Poisson's ratio and Fermi velocity for a set of crystals that contain boron

This table holds 13 crystals that contain boron. For each one it gives the Poisson's ratio and Fermi velocity, as calculated with r2SCAN in the unnamed code.

```
crystal,Poisson's ratio,mean Fermi velocity (×10⁵ m/s)
TiNbB (P3m1),0.286,2.826
W2SiB (P-6m2),0.359,3.899
Mo2BAs (P-6m2),0.258,4.380
Zr2BC (P-3m1),0.262,5.310
WMoB (P3m1),0.253,6.107
TaB (rock salt),0.236,6.290
HfTiB2 (P4/mmm),0.281,6.528
MoB2 (P6/mmm),0.265,6.636
HfVB2 (P4/mmm),0.243,6.643
ZrHfSiB (P4/mmm),0.270,7.181
LuB2 (P6/mmm),0.124,7.269
MgB2 (P6/mmm),0.175,8.775
TaB2 (P6/mmm),0.230,9.081
```

The table shows a trend. When the Fermi velocity is higher, the Poisson's ratio is mostly lower. Mo2BAs and HfTiB2 are a counterexample. With 6.528 ×10⁵ m/s against 4.380 ×10⁵ m/s, HfTiB2 has the higher Fermi velocity. But its Poisson's ratio is higher: 0.281, against 0.258 for Mo2BAs.